**Computed density, minimum direct gap and mean nearest-neighbour distance of crystals that contain scandium**

PBE calculations with Quantum ESPRESSO were performed for 9 crystals that contain scandium, and the resulting density, minimum direct gap and mean nearest-neighbour distance are given in the table.

```
crystal,structure,density (g/cm³),minimum direct gap (eV),mean nearest-neighbour distance (Å)
YScIn2N4,P3m1,5.4,0.9,2.1633
YSc3AlN5,R3m,4.6,1.1,2.2394
ScAlInN3,P-3m1,5.8,1.5,2.1962
YSc2Ga2N5,R-3m,5.7,1.6,2.2323
ScAlP2,P3m1,2.4,1.8,2.4296
ScBiO3,P4mm,6.7,2.2,2.0701
Cs2ScInBrCl5,I4mm,3.2,2.7,2.8627
ScTaO4,Cmc2_1,6.1,3.5,1.9693
Sc3InO6,R3,4.7,3.9,2.0818
```

Crystals with a larger mean nearest-neighbour distance tend to show a lower density. An exception is provided by ScAlInN3 and Sc3InO6: ScAlInN3 has the larger mean nearest-neighbour distance (2.1962 Å against 2.0818 Å), yet its density is higher (5.8 g/cm³ against 4.7 g/cm³). ScBiO3 and Sc3InO6 have nearly the same mean nearest-neighbour distance (2.0701 Å and 2.0818 Å) but clearly different densities (6.7 g/cm³ and 4.7 g/cm³). The densities range from 2.4 g/cm³ for ScAlP2 to 6.7 g/cm³ for ScBiO3.